The workflow computed maximum atomic spin moments for 12 crystals that contain manganese. It used HSEsol as the method and VASP as the program. The results are collected in the following table. PBEsol was used for an earlier relaxation of the crystal structures. The column for mean atomic mass does not come from the calculations. It is derived from the formula of each crystal.

| crystal | structure | max. spin moment of an atom (μB) | mean atomic mass (u) |
|---|---|---|---|
| MnMoB2O6 | R-3 | 4.545 | 26.85 |
| Ba2MnWO6 | Fm-3m | 4.529 | 60.94 |
| BaSrMnWO6 | F-43m | 4.516 | 55.97 |
| MnS | rock salt | 4.481 | 43.50 |
| MnHgSeS | P3m1 | 4.473 | 91.64 |
| MnTe | rock salt | 4.454 | 91.27 |
| MnCrTe2 | P-3m1 | 4.289 | 90.53 |
| MnZn | CsCl type | 3.957 | 60.16 |
| MnSiN2 | P3m1 | 3.914 | 27.76 |
| NaLiMn3O6 | C2 | 3.711 | 26.43 |
| MnAs | Pnma | 3.271 | 64.93 |
| BaSrMn2O6 | P6_3/mmc | 2.931 | 43.08 |

Of all crystals in the table, MnMoB2O6 has the largest maximum atomic spin moment, with 4.545 μB. BaSrMn2O6 has the smallest, with 2.931 μB. The mean atomic mass does not follow the maximum atomic spin moment in any clear way here. MnMoB2O6 and Ba2MnWO6 stand close together in maximum atomic spin moment, at 4.545 μB and 4.529 μB. In mean atomic mass they are clearly apart, at 26.85 u and 60.94 u.